# Calculated mean nearest-neighbour distance, electron affinity and minimum direct gap of films with (11-20) faces

This section records the mean nearest-neighbour distance, electron affinity and minimum direct gap calculated for 17 films with (11-20) faces. All values came from PBE calculations carried out in CP2K 2026.2.

```
crystal,crystal structure,film,mean nearest-neighbour distance (Å),electron affinity (eV),minimum direct gap (eV)
BaSrF4(11-20),R-3m,8.6 Å,2.520,0.826,5.5
LaLuO3(11-20),–,"8 Å, La at the surface",2.194,1.294,3.0
LuYO3(11-20),P3m1,7.2 Å,2.148,1.709,2.8
LaCuO2(11-20),R-3m,3.9 Å,1.923,1.895,2.6
LaAgO2(11-20),R-3m,3.8 Å,2.091,2.073,2.9
Li4PCl(11-20),R-3m,4.2 Å,2.330,2.127,1.6
AlBN2(11-20),P3m1,7.1 Å,1.597,2.478,2.6
ZnCdTeSe(11-20),R3m,4.3 Å,2.521,3.415,2.2
Y2Te2O(11-20),P-6m2,6.0 Å,2.601,3.523,0.7
GaInAsP(11-20),R3m,4.1 Å,2.424,3.525,1.9
AlBPN(11-20),P3m1,7.9 Å,1.718,3.532,1.7
SnPbTe2(11-20),R-3m,9.2 Å,3.041,3.919,0.8
HgZnTe2(11-20),P3m1,9.0 Å,2.698,4.039,1.2
AlInTeC(11-20),R3m,7.2 Å,2.201,4.178,0.7
Cd4AsPCl2(11-20),–,"9 Å, As at the surface",2.550,4.381,0.7
Al2AsP(11-20),R3m,9.9 Å,2.386,4.617,1.3
Al2GaAs2P(11-20),P3m1,5.9 Å,2.421,4.833,0.5
```

Of the crystals in the table, BaSrF4(11-20) had the largest minimum direct gap, at 5.5 eV, and Al2GaAs2P(11-20) the smallest, at 0.5 eV. On the whole, where the electron affinity was larger, the minimum direct gap was smaller.

This tendency did not hold for Al2AsP(11-20) and Y2Te2O(11-20). Although Al2AsP(11-20) had the larger electron affinity (4.617 eV against 3.523 eV), its minimum direct gap of 1.3 eV was larger than the 0.7 eV of Y2Te2O(11-20). Averaged over the 5 crystals that contain tellurium, the minimum direct gap was 1.1 eV, and over the remaining ones 2.3 eV.